# Summary of band gap and volume per atom for crystals of space group Imm2 that contain phosphorus

For 8 crystals of space group Imm2 that contain phosphorus, the band gap and volume per atom were calculated with PBE, using the unnamed code. The results are given in the table below.

| crystal | band gap (eV) | volume per atom (Å³) |
|---|---|---|
| Ga3Bi2P | 0.00 | 28.702 |
| AlIn2SbP2 | 0.18 | 27.453 |
| Ga3Sb2P | 0.00 | 26.621 |
| Ga2InAs2P | 0.24 | 24.525 |
| AlIn2P3 | 1.17 | 24.381 |
| Ga3As2P | 0.58 | 22.703 |
| Ni3Cu3P4Cl4 | 0.00 | 17.326 |
| TaNbP2 | 0.00 | 15.949 |

Two crystals with nearly equal volume per atom are Ga2InAs2P (24.525 Å³) and AlIn2P3 (24.381 Å³). Their band gap still differs clearly: 0.24 eV for Ga2InAs2P, 1.17 eV for AlIn2P3. No consistent pattern links the volume per atom to the band gap here. Averaged over the 3 crystals that contain indium, the band gap is 0.53 eV, compared with 0.12 eV for the rest.